I calculated the mean nearest-neighbour distance and Fermi velocity of 11 crystals that contain tantalum with PBEsol, using VASP 6.6.1, and collected the results in the following table.

| crystal | mean nearest-neighbour distance (Å) | mean Fermi velocity (×10⁵ m/s) |
|---|---|---|
| TaSiC2 (P-4m2) | 1.9631 | 4.17 |
| TaNbC2 (R3m) | 2.0736 | 5.41 |
| TiTaC (P3m1) | 2.1365 | 2.70 |
| TaNbC (R3m) | 2.1659 | 3.77 |
| HfTaC (P3m1) | 2.2095 | 3.03 |
| TaNbNi2 (P4/mmm) | 2.6749 | 3.91 |
| TaNbRu2 (Heusler) | 2.7182 | 3.01 |
| TaGe3 (I4/mmm) | 2.7220 | 5.54 |
| Ta2RuRe (Heusler) | 2.7328 | 4.62 |
| HfTaMo2 (P4/mmm) | 2.7847 | 4.88 |
| ScTa (P4/mmm) | 2.8519 | 3.48 |

At the top end, the mean nearest-neighbour distance of ScTa was 2.8519 Å. At the bottom end was TaSiC2, with a mean nearest-neighbour distance of 1.9631 Å. No clear relation between Fermi velocity and mean nearest-neighbour distance could be seen in this table.